**Notes on crystals of space group P3m1: volume per atom and formation energy**

Calculations with RPBE in VASP 6.6.1 give the volume per atom and formation energy of 13 crystals of space group P3m1. The table collects the results. The mean atomic mass in the table was not computed. It is fixed by the chemical formula.

| crystal | volume per atom (Å³) | formation energy (eV/atom) | mean atomic mass (u) |
|---|---|---|---|
| ZrHfCrN3 | 11.067 | -1.13 | 60.6 |
| ZrHfTiN3 | 11.380 | -1.54 | 59.9 |
| ZrHfWN3 | 11.447 | -0.92 | 82.6 |
| TaWC | 13.393 | -0.36 | 125.6 |
| HfSiC2 | 13.476 | -0.15 | 57.6 |
| Ta3MoC2 | 13.805 | -0.53 | 110.5 |
| Zn2CdO3 | 14.340 | -1.14 | 48.5 |
| Ni2Pt2MoSi4 | 15.536 | -0.14 | 79.5 |
| Si3Sn2C3 | 16.446 | 0.56 | 44.7 |
| MgSiSbN | 20.694 | -0.27 | 47.0 |
| Si3Ge3Sn2 | 26.016 | 0.14 | 67.4 |
| Si3Sn2Pb3 | 33.278 | 0.39 | 117.9 |
| GaInSb2 | 34.445 | -0.14 | 107.0 |

The volume per atom and the formation energy tend to rise together. Where the volume per atom is larger, the formation energy is mostly higher too. Not every pair follows this. GaInSb2 has a volume per atom of 34.445 Å³, and Si3Sn2C3 one of 16.446 Å³. The formation energy of GaInSb2 is lower, however, at -0.14 eV/atom compared with 0.56 eV/atom.

Another exception appears when Zn2CdO3 is compared with TaWC. Zn2CdO3 has a larger volume per atom (14.340 Å³ against 13.393 Å³). Its formation energy is still lower (-1.14 eV/atom against -0.36 eV/atom). On average, the volume per atom is 25.247 Å³ for the 3 crystals that contain tin, and 15.958 Å³ for the rest. Of all entries, GaInSb2 has the largest volume per atom (34.445 Å³). At the other end stands ZrHfCrN3, with 11.067 Å³.